## Table of band gaps for crystals of space group C2/m that contain nitrogen

For 7 crystals of space group C2/m that contain nitrogen, the table gives the band gaps as calculated with r2SCAN using GPAW 26.7.0. The geometries used here had been relaxed with PBE. The column of mean atomic mass is taken from the formula of each crystal.

```
crystal   band gap (eV)  mean atomic mass (u)
Hf4CN3             0.00                    96
Hf3NbN4            0.00                    86
Zr4Hf3N7           0.00                    71
Sc5In2N7           1.08                    39
ScGaN2             1.62                    36
Sc5Ga2N7           0.87                    33
ScAlN2             1.23                    25
```

For the 4 crystals that contain scandium, the mean band gap comes to 1.20 eV. For the others it comes to 0.00 eV. As a rule, the mean atomic mass is lower where the band gap is larger, with some exceptions. One exception is Sc5In2N7. It has a larger band gap than Sc5Ga2N7, 1.08 eV against 0.87 eV, but a higher mean atomic mass, 39 u against 33 u.